Computed elastic constant C13 and elastic constant C44 for crystals that contain aluminium

Calculations with RPBE in SIESTA 5.4.2 gave the elastic constant C13 and elastic constant C44 listed here for 12 crystals that contain aluminium.

| crystal | structure | C13 (GPa) | C44 (GPa) |
|---|---|---|---|
| Al2Re | CdI2 type | 80.6 | 34.69 |
| Al2PN | P3m1 | 54.0 | 51.43 |
| AlSb | wurtzite | 21.0 | 24.77 |
| ScAlO3 | R3c | 81.6 | 95.50 |
| Sc3AlO6 | R3 | 96.2 | 83.30 |
| Al2SbAs | P-4m2 | 37.6 | 41.36 |
| MgAlHC | P4/mmm | 41.3 | 72.75 |
| AlGaInP3 | P3m1 | 32.9 | 35.49 |
| Al2O3 | R-3c | 102.2 | 135.58 |
| Al4CoPt | I422 | 67.6 | 44.22 |
| Al2Co | CdI2 type | 40.6 | 25.40 |
| Al3SbAs2 | P3m1 | 26.6 | 31.78 |

As a tendency, crystals with a higher elastic constant C44 also showed a higher elastic constant C13. A counterexample was MgAlHC compared with Al2Re. Its elastic constant C44 of 72.75 GPa exceeded the 34.69 GPa of Al2Re, but its elastic constant C13 of 41.3 GPa was lower than the 80.6 GPa of Al2Re. For elastic constant C44, the extremes were Al2O3 at 135.58 GPa and AlSb at 24.77 GPa.